# Computed density and mean nearest-neighbour distance for crystals that contain tellurium

The table holds 20 crystals that contain tellurium with their density and mean nearest-neighbour distance, all calculated with PBEsol using VASP.

| crystal | structure | density (g/cm³) | mean nearest-neighbour distance (Å) |
|---|---|---|---|
| Pb2TeS | Ima2 | 8.233 | 2.97 |
| CdPbTe2 | C2/m | 7.939 | 3.07 |
| Hg2TeSe | P3m1 | 7.929 | 2.70 |
| Ag2Sb2Te3Se | I4/mmm | 7.371 | 2.94 |
| MgHg4Te5 | I-4m2 | 7.078 | 2.81 |
| GeBiAsTe4 | I-4m2 | 6.968 | 2.93 |
| HgPbTe2 | P3m1 | 6.916 | 2.89 |
| ZnSn3Te4 | P4/mmm | 6.657 | 2.98 |
| Sb4Te2Se | R-3m | 6.557 | 2.97 |
| Ge2Sn2Te3S | Pmmm | 6.200 | 2.93 |
| CdAg2GeTe4 | Fmm2 | 6.049 | 2.68 |
| CaCu2GeTe4 | Ama2 | 5.891 | 2.62 |
| Sc2GeTe4 | Fmmm | 5.779 | 2.88 |
| BeCd2Te3 | Imm2 | 5.761 | 2.56 |
| GaCuTeS | R3m | 5.459 | 2.34 |
| MgCd5Te3Se3 | P3m1 | 5.388 | 2.70 |
| MgAg2SiTe4 | Aem2 | 5.287 | 2.63 |
| MoTe2O9 | P4/mmm | 5.000 | 1.89 |
| MgCdTe2 | P-4m2 | 4.814 | 2.79 |
| Mg4ZnCd3Te8 | R3m | 4.785 | 2.74 |

The density and the mean nearest-neighbour distance tend to rise together in this table, although a few rows break the pattern. One exception is Hg2TeSe: its density is higher than that of Ge2Sn2Te3S (7.929 g/cm³ against 6.200 g/cm³), yet its mean nearest-neighbour distance is smaller (2.70 Å against 2.93 Å). Of all rows, Pb2TeS shows the highest density, at 8.233 g/cm³. The lowest density belongs to Mg4ZnCd3Te8, at 4.785 g/cm³. Averaged over the 3 crystals that contain lead, the density is 7.696 g/cm³. For the rest it is 6.057 g/cm³.